For 11 crystals of space group Pmm2 that contain oxygen the mean nearest-neighbour distance, band gap and density were computed with WC, using SIESTA, and the results are listed below.

```
crystal	mean nearest-neighbour distance (Å)	band gap (eV)	density (g/cm³)
ZrHf2Pb3O9	2.1491	2.208	9.461
ZrHf2NbO8	2.0643	0.000	8.538
ZrHf2VO8	2.0293	0.000	8.234
ZrHf2SiO8	1.9863	1.631	7.938
AlBiO3	2.0110	0.000	7.728
Ba2ZrTiO6	2.1410	2.307	6.119
Cs2TaNbO6	2.1057	1.760	6.015
SrZr2SnO6	2.1342	2.934	5.653
CrW2MoO12	1.7629	0.906	5.377
CsGaSeO	2.2978	0.000	4.878
CsGaSO	2.2565	0.000	4.489
```

Averaged over the 6 entries that contain zirconium, the band gap is 1.513 eV, compared with 0.533 eV for the remaining ones. The band gap does not say much about the mean nearest-neighbour distance here. The two do not follow any clear pattern.